Table lists 9 crystals of three elements with density of states near the Fermi level and net spin moment per atom, calculated with revPBE in FLEUR. Structures relaxed beforehand with PBE.

```
crystal         structure  DOS within 0.2 eV of the Fermi level (states/eV per atom)  net moment per atom (μB)
Co2NiIr              Pmmm                                                       1.51                     1.052
LaFeSe3  cubic perovskite                                                       0.96                     0.583
DyTiSi             P4/nmm                                                       5.62                     1.680
YTiO3                P3m1                                                       0.37                     0.200
MnAlNi           P6_3/mmc                                                       0.65                     1.082
ZrCoH3               Cmcm                                                       0.36                     0.148
MnCoB2             Pmn2_1                                                       0.50                     0.491
InCo2Ni            I4/mmm                                                       1.32                     0.824
MnFePt6            P4/mmm                                                       0.80                     1.103
```

In most rows a higher density of states near the Fermi level goes with a larger net spin moment per atom. Exception: Co2NiIr has the higher density of states near the Fermi level (1.51 states/eV per atom vs 0.80 states/eV per atom for MnFePt6), but its net spin moment per atom is smaller (1.052 μB vs 1.103 μB). DyTiSi has the largest net spin moment per atom in the table, 1.680 μB. ZrCoH3 has the smallest, 0.148 μB.